# Calculated band gaps across crystals that contain arsenic

We calculated the band gaps of 10 crystals that contain arsenic. The method was r2SCAN+D3(BJ), and the program was the unnamed code. The results fill the table below. The crystal structures were relaxed beforehand with a different method, PBEsol. The mean atomic mass is bookkeeping. It follows from the formula of each crystal.

| crystal | structure | mean atomic mass (u) | band gap (eV) |
|---|---|---|---|
| AlGaIn2As3P | Cm | 73 | 1.0 |
| AlIn2Sb2As | Imm2 | 96 | 0.5 |
| Ga3In2As5 | R3m | 81 | 0.2 |
| GaIn3As4 | Cm | 89 | 0.2 |
| Al3InSb2As2 | C2 | 74 | 1.5 |
| Ga5SbAs4 | Cm | 77 | 0.7 |
| AlGa2In3As3P3 | Cm | 69 | 0.7 |
| VAsF | Cmmm | 48 | 0.0 |
| Al4Ga4As5P3 | Pm | 53 | 1.5 |
| Al3AsN2 | P3m1 | 31 | 0.0 |

There is no obvious pattern between the mean atomic mass and the band gap in these data. Group the crystals by whether they contain phosphorus. The 3 that do have a mean band gap of 1.1 eV. The others have 0.4 eV.